# Calculated longitudinal speed of sound, volume per atom and Poisson's ratio of crystals that contain lithium

The table below gives the longitudinal speed of sound, volume per atom and Poisson's ratio of 7 crystals that contain lithium, calculated with WC in GPAW. The mean atomic mass in the table is not a result of the calculations. It follows directly from the formula.

| crystal | structure | longitudinal speed of sound (km/s) | mean atomic mass (u) | volume per atom (Å³) | Poisson's ratio |
|---|---|---|---|---|---|
| LiPb | CsCl type | 2.6 | 107 | 21.870 | 0.32 |
| LiMg | CsCl type | 6.1 | 16 | 20.174 | 0.23 |
| LiI | rock salt | 3.2 | 67 | 25.962 | 0.24 |
| LiBr | rock salt | 3.9 | 43 | 20.044 | 0.23 |
| Li2IBr | P4/mmm | 3.5 | 55 | 23.226 | 0.24 |
| LiHg | CsCl type | 2.6 | 104 | 17.739 | 0.28 |
| LiSc2Co | Heusler | 5.5 | 39 | 16.084 | 0.34 |

There is a general tendency for the mean atomic mass to be lower where the longitudinal speed of sound is higher.